For 6 point defects in crystals that contain oxygen, the change in volume per atom and distance to the site's neighbours were calculated with PBEsol, using VASP, and are collected in the table that follows.

```
crystal    crystal structure                      defect  change in volume (%)  mean distance to neighbours (Å)
LuAlO3                   R3c                    12.5% Cd                  5.76                           2.1694
CdSnO3                  C2/m                      25% Sb                  2.35                           2.0594
ZrO2                P4_2/mnm   N-doped, cell of 24 atoms                  0.85                           2.1511
Ba2ZrTiO6               P4mm  Ta-doped, cell of 40 atoms                  0.40                           1.9915
Zr3GeO8                I-42m  Sc-doped, cell of 24 atoms                 -0.06                           2.0555
ZnCdO2                  P3m1   N-doped, cell of 36 atoms                 -0.20                           2.0198
```

Among these crystals, LuAlO3 with 12.5% Cd has the largest distance to the site's neighbours and Ta-doped Ba2ZrTiO6 the smallest. In most cases, the crystals whose distance to the site's neighbours is larger are also those whose change in volume per atom is larger. The tendency does not hold in every case. Compare N-doped ZrO2 and CdSnO3 with 25% Sb: the former has the larger distance to the site's neighbours (2.1511 Å against 2.0594 Å), but its change in volume per atom is smaller (0.85 % against 2.35 %). The crystals CdSnO3 with 25% Sb and Sc-doped Zr3GeO8 have nearly the same distance to the site's neighbours (2.0594 Å and 2.0555 Å) but clearly different changes in volume per atom (2.35 % and -0.06 %).